## Results for crystals of three elements: minimum direct gap, mean nearest-neighbour distance, formation energy and density

The values of minimum direct gap, mean nearest-neighbour distance, formation energy and density shown here for 8 crystals of three elements were obtained from calculations with revPBE, run in GPAW.

```
crystal	minimum direct gap (eV)	mean nearest-neighbour distance (Å)	formation energy (eV/atom)	density (g/cm³)
LiTaO3 (R3c)	3.6	1.97	-2.5438	7.018
LiTaO3 (R-3)	4.5	1.99	-2.5215	6.552
LiTaO3 (C2/c)	4.2	1.99	-2.5229	6.093
ScInN2 (R-3m)	2.3	2.29	-0.6187	6.296
LaYO3 (P3m1)	4.5	2.34	-3.2749	5.894
KNbS3 (R3m)	1.4	2.52	-0.9322	3.021
Zn2TeSe (P3m1)	0.5	2.56	-0.5635	5.148
CsPbI3 (cubic perovskite)	1.6	3.53	-1.0773	4.316
```

Averaged over the 4 crystals that contain oxygen, the minimum direct gap is 4.2 eV, while the remaining crystals average 1.4 eV. There is a general tendency for a higher formation energy to go with a smaller minimum direct gap. The comparison of LiTaO3 (R-3) with LiTaO3 (R3c) runs against the tendency: the formation energy of LiTaO3 (R-3) is higher (−2.5215 eV/atom against −2.5438 eV/atom), whereas its minimum direct gap is larger (4.5 eV against 3.6 eV). Measured volumes are usually slightly smaller than those calculated with revPBE, so the calculated densities tend to be slightly too low.